Minimum direct gaps of crystals of space group I-4

For this table we took 19 crystals of space group I-4 and ran WC calculations in GPAW to get their minimum direct gaps. All the crystal structures had been relaxed beforehand with r2SCAN, and those were the structures the calculations used. The mean atomic mass in the table was not a calculated result. It followed directly from the formula.

```
crystal,minimum direct gap (eV),mean atomic mass (u)
AlNO4,6.537,17.5
AlPO4,6.290,20.3
AlAsO4,4.727,27.7
YScV2O8,2.530,30.3
AlPS4,2.595,31.0
Zr2SiGeO8,4.197,34.3
AlSbO4,3.486,35.5
SrCaGaSbO6,1.890,41.5
Si9Pb,1.020,46.0
SrCaTaGaO6,4.200,47.4
Hf2SiGeO8,4.671,48.8
AlGaAg2S4,1.398,55.1
MgCdSn2P4,0.793,62.3
AlPSe4,1.574,62.3
CaCdSn2P4,0.669,64.2
SrCdSn2P4,0.212,70.2
AlGaAg2Se4,0.668,78.5
ZnSiPbSe4,1.388,88.1
AlGaAg2Te4,0.611,102.9
```

Of all the crystals, AlNO4 had the largest minimum direct gap, 6.537 eV, and SrCdSn2P4 had the smallest minimum direct gap, 0.212 eV. We saw mean atomic mass run against minimum direct gap in the main, so that a larger minimum direct gap usually went with a lower mean atomic mass. An exception we marked was Hf2SiGeO8. Its minimum direct gap of 4.671 eV was larger than the 2.530 eV of YScV2O8, but its mean atomic mass of 48.8 u came out higher than the 30.3 u of YScV2O8. We grouped together the 9 crystals that contain oxygen. Their minimum direct gap averaged 4.281 eV, while the other crystals averaged 1.093 eV. In the series MgCdSn2P4 0.793 eV, CaCdSn2P4 0.669 eV, SrCdSn2P4 0.212 eV, where only one element changed down a group, the minimum direct gap went down each time.